## A table of density and mean nearest-neighbour distance for crystals of space group Pm-3m

Using vdW-DF-C09 as implemented in SIESTA 5.4.2, we computed the density and mean nearest-neighbour distance of 16 crystals of space group Pm-3m, and the table shows them side by side. The mean atomic mass is not a calculated result. It follows directly from the chemical formula.

```
crystal,density (g/cm³),mean atomic mass (u),mean nearest-neighbour distance (Å)
Ca3SiN,2.51,32,2.572
Mg3SiO,2.58,23,2.287
Ca3SiO,2.69,33,2.524
Ca3SbAs,3.32,63,2.930
SrB6,3.40,22,1.899
Ti3NiSi8,3.57,36,2.355
Sr3SbAs,4.00,92,3.116
Sr3SiO,4.10,61,2.702
Ba3SbAs,4.49,122,3.293
Co3NiSi8,4.97,38,2.317
Ca3PbSe4,5.05,80,2.980
Sr3VO4,5.16,47,2.477
CaSn3Se4,5.45,89,3.004
Ge,6.08,73,2.707
ZnCu3O4,7.14,40,2.103
CaPb3Se4,7.17,122,3.047
```

Where the mean atomic mass is higher, the mean nearest-neighbour distance is usually larger too. ZnCu3O4 and Ca3SiN do not fit the pattern. The mean atomic mass of ZnCu3O4, 40 u, is higher than that of Ca3SiN, 32 u, but its mean nearest-neighbour distance is smaller: 2.103 Å versus 2.572 Å.